Crystals that contain germanium compared by formation energy, volume per atom and band gap

For 11 crystals that contain germanium, the formation energy, volume per atom and band gap were calculated in VASP 6.6.1 at the TPSS level and are listed below.

```
crystal,structure,formation energy (eV/atom),volume per atom (Å³),band gap (eV)
Mg2GeSn2O8,C2/m,-2.014,12.73,1.799
HfGeO4,Cmmm,-2.567,11.21,1.621
HfSi4GeN8,R3m,-0.814,9.53,1.579
ZnGeO3,R3c,-1.554,9.83,1.541
Zn2GeSn2O8,C2/m,-1.610,12.73,1.233
Cd2GeSn2O8,C2/m,-1.456,14.09,0.823
Si6Ge7Sn,R3m,0.068,22.86,0.000
Al6SiGe,P-6m2,0.107,16.26,0.000
Ge3C,P-3m1,0.517,18.18,0.000
HfTiSiGe,Pm,-0.526,16.47,0.000
Si5GeC4,Imm2,-0.064,11.90,0.000
```

As a general tendency, a larger band gap goes with a lower formation energy in this table. One exception: HfSi4GeN8 has the larger band gap (1.579 eV against 1.233 eV for Zn2GeSn2O8), yet its formation energy (-0.814 eV/atom) is higher than that of Zn2GeSn2O8 (-1.610 eV/atom). Formation energy ranges from -2.567 eV/atom for HfGeO4 up to 0.517 eV/atom for Ge3C.